For 17 hafnium-doped crystals, the change in volume per atom, distance to the site's neighbours and substitution energy given below were obtained from SevenNet-l3i5 calculations performed with SevenNet.

```
crystal	crystal structure	defect	change in volume (%)	mean distance to neighbours (Å)	substitution energy (eV)
LaAlO3	R-3c	Hf-doped, cell of 40 atoms	-1.1	2.62	2.745
V	bcc	Hf-doped, cell of 32 atoms	1.9	2.72	0.484
Ti3Au	Pm-3n	Hf-doped, cell of 32 atoms	1.1	3.02	0.296
Cu	fcc	Hf-doped, cell of 27 atoms	3.2	2.63	0.283
TiSi2	Fddd	Hf-doped, cell of 36 atoms	1.1	2.74	0.164
TiCr2	cubic Laves	Hf-doped, cell of 24 atoms	1.5	2.92	0.132
Ti3NbSi8	Cm	Hf-doped, cell of 24 atoms	1.7	2.74	0.053
ZrV2	cubic Laves	Hf-doped, cell of 24 atoms	-0.2	3.07	-0.087
W3MoSi8	P2/m	Hf-doped, cell of 24 atoms	1.8	2.70	-0.124
YZrN2	R-3m	Hf-doped, cell of 28 atoms	-0.4	2.27	-0.252
ZnS	wurtzite	Hf-doped, cell of 36 atoms	2.0	2.43	-0.356
Zr3TiO8	I-42m	Hf-doped, cell of 24 atoms	-0.2	2.04	-0.610
Ba2Zr7O16	R-3	Hf-doped, cell of 25 atoms	-0.5	2.11	-0.686
TaNbN2	Imm2	Hf-doped, cell of 36 atoms	0.4	2.24	-0.805
LuVS4	I4_1/amd	Hf-doped, cell of 36 atoms	2.1	2.36	-1.263
TiGe2SnO6	R3m	Hf-doped, cell of 40 atoms	2.0	2.09	-1.616
InN	rock salt	Hf-doped, cell of 32 atoms	-0.2	2.24	-4.105
```

The distance to the site's neighbours is largest for Hf-doped ZrV2 (3.07 Å) and smallest for Hf-doped Zr3TiO8 (2.04 Å). The distance to the site's neighbours tends to be larger where the substitution energy is higher, although the trend is not strict. Not all crystals follow this pattern. The substitution energy is higher for Hf-doped LaAlO3 (2.745 eV) than for Hf-doped ZrV2 (-0.087 eV), whereas the distance to the site's neighbours of Hf-doped LaAlO3 (2.62 Å) is smaller than that of Hf-doped ZrV2 (3.07 Å). Defect energies are reported for neutral defects, with the pure elements as the reservoirs for the exchanged atoms.